# Minimum direct gap, volume per atom and formation energy of crystals of space group Pmn2_1 that contain oxygen

The minimum direct gap, volume per atom and formation energy shown below were computed for 9 crystals of space group Pmn2_1 that contain oxygen using r2SCAN in the unnamed plane-wave code.

| crystal | minimum direct gap (eV) | volume per atom (Å³) | formation energy (eV/atom) |
|---|---|---|---|
| LuTaO4 | 4.99 | 21.083 | -3.3367 |
| HfWO5 | 1.46 | 14.239 | -2.8122 |
| TiWO5 | 2.14 | 13.159 | -2.6501 |
| HgSO4 | 2.44 | 12.844 | -1.1415 |
| ScGaO3 | 3.51 | 11.095 | -2.7159 |
| ZrGeO4 | 2.66 | 11.075 | -2.6727 |
| TiGeO4 | 2.10 | 9.866 | -2.5642 |
| ScTiO3 | 0.43 | 9.789 | -3.4106 |
| Li3PO4 | 6.94 | 9.579 | -2.5893 |

Within this table, the volume per atom and the formation energy show no clear relation to each other.